# Calculated values of band gap and electron affinity: films with (110) faces that contain arsenic

Calculated band gap and electron affinity are given below for 9 films with (110) faces that contain arsenic. All values were obtained with PBEsol using VASP 6.6.1. The crystal structures were relaxed beforehand with PBE.

```
crystal          crystal structure                    film  band gap (eV)  electron affinity (eV)
Na2LiGaAs2(110)               Cmce                  13.9 Å          0.677                    3.48
In2SbAs(110)                     –  9 Å, As at the surface          0.558                    4.22
GaAs(110)              zinc blende                  18.3 Å          0.576                    4.33
AlAs(110)              zinc blende                  22.3 Å          0.917                    4.43
Mg2As2O7(110)                 C2/m                  15.5 Å          3.180                    4.43
TlAs(110)                        –  9 Å, As at the surface          0.260                    4.45
InAs(110)              zinc blende                  17.5 Å          0.293                    4.55
BAs(110)               zinc blende                  15.3 Å          0.230                    4.89
Cd2As2O7(110)                 C2/m                  11.1 Å          1.745                    5.58
```

The band gap ranges from 0.230 eV for BAs(110) to 3.180 eV for Mg2As2O7(110). The band gap and the electron affinity do not appear to be related in any consistent way here.